Values of density of states near the Fermi level, formation energy, mean nearest-neighbour distance and Fermi velocity were computed with r2SCAN+rVV10 in VASP 6.6.1 for 6 crystals that contain antimony. They are listed below.

```
crystal,DOS within 0.2 eV of the Fermi level (states/eV per atom),formation energy (eV/atom),mean nearest-neighbour distance (Å),mean Fermi velocity (×10⁵ m/s)
InSb (rock salt),0.6,-0.053,3.030,10.005
In2BiSb (P4mm),0.2,-0.027,3.021,6.122
SnSbBr (P3m1),0.2,-0.218,2.947,3.122
MgHfSb2 (R-3m),0.2,-0.441,2.924,6.070
AlSbAsP (R3m),0.3,0.105,2.372,10.002
BSbAsP (R3m),0.2,0.000,2.137,13.536
```

For most crystals in the table, a higher formation energy corresponds to a higher Fermi velocity. This does not hold for In2BiSb and InSb: In2BiSb has the higher formation energy of the two, -0.027 eV/atom compared with -0.053 eV/atom, while its Fermi velocity of 6.122 ×10⁵ m/s is lower than the 10.005 ×10⁵ m/s of InSb. The highest formation energy in the table is that of AlSbAsP, 0.105 eV/atom, and the lowest is that of MgHfSb2, -0.441 eV/atom.